This table contains 9 crystals with the rutile structure with their density, mean nearest-neighbour distance and lattice parameter c, calculated with LDA in Quantum ESPRESSO. Mean atomic masses are obtained from the formulas and are independent of the calculations.

```
crystal,density (g/cm³),mean nearest-neighbour distance (Å),c (Å),mean atomic mass (u)
WO2,11.080,1.9548,2.66,71.9
TaO2,10.302,1.9968,2.84,71.0
GeO2,6.303,1.8727,2.87,34.9
NbO2,6.048,1.9995,2.87,41.6
RuO2,7.314,1.9201,3.08,44.4
SnO2,7.015,2.0460,3.19,50.2
HgH2,8.336,1.6733,3.22,67.5
CaCl2,2.332,2.6694,4.07,37.0
CaBr2,3.569,2.8208,4.24,66.6
```

The data show a general tendency for density to fall as lattice parameter c rises. HgH2 and NbO2 do not follow this tendency. The lattice parameter c of HgH2 is larger (3.22 Å vs. 2.87 Å), yet its density is higher than that of NbO2 (8.336 g/cm³ vs. 6.048 g/cm³).

Among the crystals listed, lattice parameter c is largest for CaBr2 and smallest for WO2, with 4.24 Å and 2.66 Å respectively. The 6 crystals that contain oxygen have a mean lattice parameter c of 2.92 Å. For the others, the mean is 3.84 Å. Similar lattice parameter c does not imply similar density: TaO2 has 2.84 Å and 10.302 g/cm³, NbO2 has 2.87 Å and 6.048 g/cm³.